Table of formation energy, volume per atom and density for crystals of space group Pm-3n that contain platinum

The table below lists formation energy, volume per atom and density for 6 crystals of space group Pm-3n that contain platinum. These are calculated values, obtained with SevenNet-0 using SevenNet. Keep in mind that the average atomic mass is simply worked out from the formula and involves no calculation of the crystal.

```
crystal  formation energy (eV/atom)  volume per atom (Å³)  density (g/cm³)  mean atomic mass (u)
Nb3Pt                         -0.40                 17.64           11.148                 118.4
PtW3                          -0.13                 16.04           19.320                 186.7
V3Pt                          -0.44                 13.99           10.322                  87.0
PtMo3                         -0.23                 15.81           12.680                 120.7
Cr3Pt                         -0.11                 12.76           11.418                  87.8
Pt3O4                         -0.45                 12.97           11.875                  92.7
```

If you compare mean atomic masses and volumes per atom, the crystals with the higher mean atomic masses mostly also have the larger volumes per atom. PtW3 and Nb3Pt are a case where the trend breaks. Although PtW3 has the higher mean atomic mass, at 186.7 u versus 118.4 u, its volume per atom is smaller, at 16.04 Å³ versus 17.64 Å³. The largest volume per atom in the table belongs to Nb3Pt (17.64 Å³), and the smallest to Cr3Pt (12.76 Å³).